Results for point defects in crystals that contain platinum: defect formation energy, maximum shift of a host atom and density of states near the Fermi level

The table below lists the defect formation energy, maximum shift of a host atom and density of states near the Fermi level of 13 point defects in crystals that contain platinum, calculated with PBE in the unnamed plane-wave code.

| crystal | crystal structure | defect | defect formation energy (eV) | max. shift of a host atom (Å) | DOS within 0.4 eV of the Fermi level (states/eV per atom) |
|---|---|---|---|---|---|
| Au3Pt5 | I4/mmm | Pt-on-Au antisite (next to 4 Au and 8 Pt), cell of 32 atoms | −0.12 | 0.029 | 0.98 |
| PtRu2 | Immm | Ru-on-Pt antisite, cell of 27 atoms | 0.21 | 0.045 | 0.97 |
| Al3Pt2 | P-3m1 | Pt vacancy, cell of 44 atoms | 0.55 | 0.091 | 0.22 |
| NiPtSi | P3m1 | Si vacancy (next to 3 Ni and 4 Pt), cell of 23 atoms | 2.37 | 0.118 | 0.45 |
| TiPt | Pmma | Ti-on-Pt antisite, cell of 32 atoms | 0.03 | 0.137 | 1.05 |
| GaPt | P2_13 | Ga-on-Pt antisite, cell of 32 atoms | 0.29 | 0.154 | 0.21 |
| PtBi2 | P31m | Bi vacancy (site 3 of 3), cell of 26 atoms | 0.89 | 0.159 | 0.47 |
| Pd3PtGe4 | Pm | H interstitial, cell of 33 atoms | 1.04 | 0.184 | 0.30 |
| Pt3IrSi4 | Pm | Ir vacancy, cell of 31 atoms | 1.90 | 0.200 | 0.22 |
| Be12Pt | I4/mmm | Be vacancy (site 1 of 3), cell of 51 atoms | 0.07 | 0.319 | 0.15 |
| Pt4SiGe | Cmmm | Pt-on-Si antisite, cell of 24 atoms | 3.07 | 0.336 | 0.40 |
| PtSi | Pnma | N interstitial, cell of 33 atoms | 2.00 | 0.643 | 0.22 |
| PtTe2 | CdI2 type | Te interstitial, cell of 28 atoms | 3.88 | 2.256 | 0.46 |

With 3.88 eV, the defect formation energy of the Te interstitial in PtTe2 is the highest in the table. That of the Pt-on-Au antisite in Au3Pt5, −0.12 eV, is the lowest. Crystals with a higher defect formation energy tend to have a larger maximum shift of a host atom as well. One counterexample is the Si vacancy in NiPtSi, whose defect formation energy of 2.37 eV is higher than that of the Be vacancy in Be12Pt (0.07 eV). Its maximum shift of a host atom of 0.118 Å is nevertheless smaller than the 0.319 Å found for the Be vacancy in Be12Pt. Of the crystals in the table, 4 contain silicon. Their mean defect formation energy is 2.33 eV, against 0.76 eV for the others. The defect energies are for neutral defects, with atoms exchanged against the pure elements.